Below are density of states near the Fermi level and substitution energy of 12 fluorine-doped crystals, calculated with r2SCAN using VASP.

```
crystal   crystal structure                     defect  DOS within 0.4 eV of the Fermi level (states/eV per atom)  substitution energy (eV)
Ti2O              CdI2 type  F-doped, cell of 27 atoms                                                        0.4                       2.1
NbO                   Pm-3m  F-doped, cell of 24 atoms                                                        0.4                       1.8
Ba2Nb5O9             P4/mmm  F-doped, cell of 32 atoms                                                        0.2                       1.2
Ti2N               I4_1/amd  F-doped, cell of 30 atoms                                                        0.5                       1.1
Zr4Hf3N7               C2/m  F-doped, cell of 28 atoms                                                        0.3                       0.6
Ti6CN5                 C2/m  F-doped, cell of 24 atoms                                                        0.4                      -0.1
MgCu2O3                Pmmn  F-doped, cell of 48 atoms                                                        0.4                      -0.8
RhO2               P4_2/mnm  F-doped, cell of 24 atoms                                                        0.5                      -0.9
Nb4WCN4                P3m1  F-doped, cell of 40 atoms                                                        0.2                      -1.1
NbH2               fluorite  F-doped, cell of 24 atoms                                                        0.3                      -2.0
Zr3CN                   R3c  F-doped, cell of 30 atoms                                                        0.5                      -2.7
Hf4BC3                Pm-3m  F-doped, cell of 32 atoms                                                        0.2                      -4.4
```

Here the substitution energy and the density of states near the Fermi level look unrelated. The substitution energy ranges from -4.4 eV for F-doped Hf4BC3 to 2.1 eV for F-doped Ti2O. The 4 crystals that contain carbon have a mean substitution energy of -2.1 eV, the others 0.4 eV.